For 8 crystals of space group C2/m that contain nitrogen I calculated the mean nearest-neighbour distance and density with MACE-MPA-0, using MACE. The results are in the table. I took the mean atomic mass directly from the formula, as it did not come out of the calculations.

```
crystal    mean nearest-neighbour distance (Å)  density (g/cm³)  mean atomic mass (u)
ScBN2                                    1.644            3.598                 20.95
Ti4CN                                    2.062            4.603                 36.25
ScAlN2                                   2.100            4.132                 24.99
Ti2Ta4N3                                 2.130           12.107                 95.73
ScGaN2                                   2.146            5.564                 35.67
LaSc4AlN6                                2.165            4.870                 35.81
Hf5TiN6                                  2.240           12.462                 85.36
Zr3Hf2N5                                 2.260            9.691                 70.07
```

- Crystals with a higher density mostly had a larger mean nearest-neighbour distance as well.
- Ti2Ta4N3 and LaSc4AlN6 did not fit this. The density of Ti2Ta4N3 was higher (12.107 g/cm³ against 4.870 g/cm³), but its mean nearest-neighbour distance was smaller, 2.130 Å against 2.165 Å.
- Down one group, the mean nearest-neighbour distance increased at each step, as the series ScBN2 1.644 Å, ScAlN2 2.100 Å, ScGaN2 2.146 Å showed.
- Of all the crystals in the table, Zr3Hf2N5 came out with the largest mean nearest-neighbour distance, 2.260 Å, while ScBN2 came out with the smallest mean nearest-neighbour distance, 1.644 Å.